### Calculated outward shift of the neighbours and maximum shift of a host atom for cadmium vacancies

Listed are 8 cadmium vacancies with their outward shift of the neighbours and maximum shift of a host atom, all calculated with Stillinger-Weber as implemented in LAMMPS 22 Jul 2025.

| crystal | crystal structure | defect | mean outward shift of neighbours (Å) | max. shift of a host atom (Å) |
|---|---|---|---|---|
| CdHg3Se4 | P-42m | Cd vacancy, −0.5% biaxial strain in the (001) plane, cell of 31 atoms | -0.6 | 0.56 |
| CdHgSeS | R3m | Cd vacancy, cell of 27 atoms | -0.3 | 0.48 |
| Zn2Cd2SeS3 | P3m1 | Cd vacancy (next to 1 S and 3 Se), cell of 31 atoms | -0.2 | 0.38 |
| Cd2HgSeS2 | P3m1 | Cd vacancy (next to 1 S and 3 Se), cell of 23 atoms | 0.0 | 0.05 |
| Cd3Hg2S5 | R3m | Cd vacancy (site 3 of 3), cell of 29 atoms | 0.0 | 0.01 |
| Cd3HgS4 | P3m1 | Cd vacancy (site 2 of 3), cell of 31 atoms | 0.0 | 0.00 |
| CdHgS2 | R3m | Cd vacancy, cell of 27 atoms | 0.0 | 0.01 |
| Cd2TeS | P3m1 | Cd vacancy (next to 3 S and 1 Te), cell of 35 atoms | 0.1 | 0.16 |

A larger maximum shift of a host atom generally goes with a smaller outward shift of the neighbours across these crystals. The tendency does not hold for the Cd vacancy in Cd2TeS and the Cd vacancy in Cd3Hg2S5. With a larger maximum shift of a host atom (0.16 Å against 0.01 Å), the Cd vacancy in Cd2TeS still has a larger outward shift of the neighbours (0.1 Å against 0.0 Å). Averaged over the 4 crystals that contain selenium, the outward shift of the neighbours is -0.3 Å, compared with 0.0 Å for the rest.